Crystals of two elements, density of states near the Fermi level and Fermi velocity

Computed with PBEsol (Elk 10.4.9): density of states near the Fermi level and Fermi velocity for 14 crystals of two elements. Relaxation was done separately, with r2SCAN. Only the mean atomic mass is not a calculated value. It follows from the formula.

```
crystal    structure  DOS within 0.2 eV of the Fermi level (states/eV per atom)  mean Fermi velocity (×10⁵ m/s)  mean atomic mass (u)
VPt             Pmma                                                      0.985                             3.1                123.01
RuW             Imma                                                      1.081                             3.2                142.45
TiSi            Cmmm                                                      0.555                             4.3                 37.98
YS          P6_3/mmc                                                      0.756                             4.4                 60.48
ScRu       CsCl type                                                      0.943                             5.1                 73.01
YS       zinc blende                                                      0.552                             5.4                 60.48
CdTe       rock salt                                                      0.450                             5.6                120.00
HgS        rock salt                                                      0.480                             5.7                116.33
AlMo            Cmmm                                                      0.573                             6.1                 61.47
YTe        rock salt                                                      0.602                             7.6                108.25
YS         rock salt                                                      0.456                             8.7                 60.48
InPd       CsCl type                                                      0.371                             9.9                110.62
InSi           I-4m2                                                      0.495                            10.1                 71.45
SnSb       rock salt                                                      0.482                            12.9                120.23
```

The Fermi velocity and the density of states near the Fermi level tend to move in opposite directions: higher Fermi velocity, lower density of states near the Fermi level. InSi breaks the pattern relative to CdTe, with a higher Fermi velocity (10.1 ×10⁵ m/s vs 5.6 ×10⁵ m/s) but a higher density of states near the Fermi level (0.495 states/eV per atom vs 0.450 states/eV per atom). The Fermi velocity ranges from 3.1 ×10⁵ m/s for VPt to 12.9 ×10⁵ m/s for SnSb.